Mean nearest-neighbour distance and formation energy of crystals of space group Fm-3m

Here are 9 crystals of space group Fm-3m. The mean nearest-neighbour distance and formation energy in each row come from r2SCAN calculations run in the unnamed code.

```
crystal    mean nearest-neighbour distance (Å)  formation energy (eV/atom)
ZrHfCd2O6                                 2.21                     -2.4077
ZrNbPb2O6                                 2.20                     -2.4020
CaLaTa2O6                                 2.18                     -2.9800
Pt7Sb                                     2.82                     -0.0985
ThGa12                                    2.46                      0.0252
Cs2AlCuI6                                 3.07                     -1.1258
Cs3Sb                                     3.99                     -0.5308
GaGe3                                     2.88                      0.4868
La2TiCuS6                                 2.52                     -1.5352
```

- Crystals with a higher formation energy mostly have a larger mean nearest-neighbour distance too.
- Compare ThGa12 and Cs2AlCuI6. The formation energy of ThGa12 is higher, 0.0252 eV/atom against -1.1258 eV/atom, but its mean nearest-neighbour distance is smaller: 2.46 Å against 3.07 Å.
- GaGe3 against Cs3Sb is another exception. GaGe3 has the higher formation energy, 0.4868 eV/atom against -0.5308 eV/atom, yet its mean nearest-neighbour distance is smaller: 2.88 Å against 3.99 Å.
- The formation energy ranges from -2.9800 eV/atom for CaLaTa2O6 up to 0.4868 eV/atom for GaGe3.
- Averaged over the 3 crystals that contain oxygen, the formation energy is -2.5966 eV/atom. Over the remaining ones it is -0.4630 eV/atom.